**Table of surface energy and work function for films with (110) faces**

This table covers 19 films with (110) faces. For each of them it gives the surface energy and work function. The values come from PBEsol calculations run in the unnamed plane-wave code.

```
crystal          crystal structure    film  surface energy (J/m²)  work function (eV)
Li(110)                        bcc   7.3 Å                  0.511                 3.3
LaH2(110)                 fluorite   9.9 Å                  0.949                 1.9
Ti2TaBi(110)                P4/mmm   7.4 Å                  1.427                 4.2
Sc2PtIr(110)                P4/mmm   6.8 Å                  1.653                 4.0
HfTaNbC3(110)                 I4mm   6.7 Å                  1.718                 3.4
Ti2GaPt2Sb(110)              I-42d   4.3 Å                  1.730                 4.2
Zr4AgAu(110)                P4/mmm   4.6 Å                  1.755                 4.0
TaNbC2(110)                 P4/mmm   8.9 Å                  1.779                 3.6
V2In(110)                   I4/mmm   4.5 Å                  1.813                 4.6
Y4TaN5(110)                     I4  10.5 Å                  1.892                 2.1
Pd(110)                        fcc   5.5 Å                  2.069                 5.1
TiMnRhGe(110)                F-43m   6.3 Å                  2.137                 4.5
TaAl5Rh4(110)               P4/mmm   6.2 Å                  2.194                 4.7
Pt(110)                        fcc  15.2 Å                  2.330                 5.4
TiNbSi4(110)                  F222   6.2 Å                  2.689                 4.2
Ta8Co(110)                  I4/mmm  20.3 Å                  2.729                 4.9
TiRu2Si(110)               Heusler  10.5 Å                  2.775                 4.4
Ru(110)                        fcc  16.0 Å                  3.183                 4.5
CoRu(110)                   P4/mmm  10.8 Å                  3.213                 5.0
```

The largest work function in the table belongs to Pt(110), with 5.4 eV. The smallest belongs to LaH2(110), with 1.9 eV. Where the surface energy is higher, the work function is mostly larger too. Compare Y4TaN5(110) with Ti2TaBi(110). Y4TaN5(110) has the higher surface energy of the two, 1.892 J/m² against 1.427 J/m². Its work function is still smaller, 2.1 eV against 4.2 eV. This pair is an exception.